What follows is a table of 11 crystals with the Heusler structure that contain mercury. The lattice parameter a, density, Fermi velocity and net spin moment per atom given for each were calculated in VASP 6.6.1 with PBE.

```
crystal  a (Å)  density (g/cm³)  mean Fermi velocity (×10⁵ m/s)  net moment per atom (μB)
CdCo2Hg  6.298             11.5                             1.6                      0.00
CdFe2Hg  6.443             10.5                             1.6                      0.00
Mn2CdHg  6.586              9.8                             4.1                      0.00
LiErHg2  7.181             10.3                             2.6                      0.64
LiNdHg2  7.357              9.2                             1.9                      0.99
LiSmHg2  7.363              9.3                             1.7                      1.53
LiGdHg2  7.191             10.1                             5.2                      1.83
Eu2AlHg  7.687              7.8                             2.1                      3.47
Eu2InHg  7.843              8.5                             2.2                      3.48
Eu2CdHg  7.811              8.6                             2.4                      3.53
Eu2HgBi  7.934              9.5                             3.1                      3.70
```

The highest density in the table belongs to CdCo2Hg (11.5 g/cm³), the lowest to Eu2AlHg (7.8 g/cm³). As a broad tendency, the crystals with the larger lattice parameter a are those with the lower density, but the tendency admits exceptions. Eu2HgBi is an exception: its lattice parameter a is larger than that of Eu2AlHg (7.934 Å against 7.687 Å), yet its density is higher, 9.5 g/cm³ against 7.8 g/cm³.